This table lists the band gap, electron affinity and ionisation energy of 8 films with (100) faces, as calculated with HSE06@PBE in GPAW. Structures used here come from an earlier relaxation with r2SCAN.

| crystal | crystal structure | film | band gap (eV) | electron affinity (eV) | ionisation energy (eV) |
|---|---|---|---|---|---|
| In2O3(100) | C2/m | 5.8 Å | 2.09 | 5.31 | 7.40 |
| Ga5As3P2(100) | Imm2 | 5.9 Å | 0.93 | 4.64 | 5.57 |
| ZnCd2SeS2(100) | I-4m2 | 6.1 Å | 2.41 | 3.82 | 6.23 |
| Cd2SeS(100) | Pmn2_1 | 4.2 Å | 2.84 | 3.63 | 6.47 |
| InCl(100) | Cmcm | 8.6 Å | 2.36 | 3.19 | 5.55 |
| TaAlO4(100) | C2/m | 11.6 Å | 5.90 | 2.93 | 8.83 |
| SiGe2(100) | Imma | 4.0 Å, H-capped | 2.86 | 2.46 | 5.33 |
| CaLaAlO4(100) | I4mm | 5.6 Å | 3.41 | 1.63 | 5.04 |

With 5.90 eV, TaAlO4(100) has the largest band gap listed, while Ga5As3P2(100) has the smallest at 0.93 eV. Crystals with a larger band gap mostly have a smaller electron affinity. In2O3(100) and Ga5As3P2(100) go against this tendency. The band gap of In2O3(100) is larger (2.09 eV against 0.93 eV), but its electron affinity is larger (5.31 eV against 4.64 eV). A mean band gap of 3.80 eV is found for the 3 crystals that contain oxygen, against 2.28 eV for the others.